# Calculated mean nearest-neighbour distance and formation energy for crystals that contain germanium

For 7 crystals that contain germanium, mean nearest-neighbour distance and formation energy were calculated with PBE using Quantum ESPRESSO and are tabulated below.

```
crystal	structure	mean nearest-neighbour distance (Å)	formation energy (eV/atom)
Ge4Te2SeS	C2/m	2.832	-0.1210
Y2Al2SiGe	Amm2	2.768	-0.6585
HfTiGe2	Pmmn	2.668	-0.4612
TiGe	rock salt	2.597	-0.4745
Ti2NiPtGe2	P-4m2	2.493	-0.7562
Ni2Ge	Pnma	2.391	-0.2907
SnGeSiC	R3m	2.110	0.3695
```

These entries show no clear dependence of the formation energy on the mean nearest-neighbour distance. For the 3 crystals that contain titanium, the formation energy averages -0.5640 eV/atom. The remaining crystals average -0.1752 eV/atom.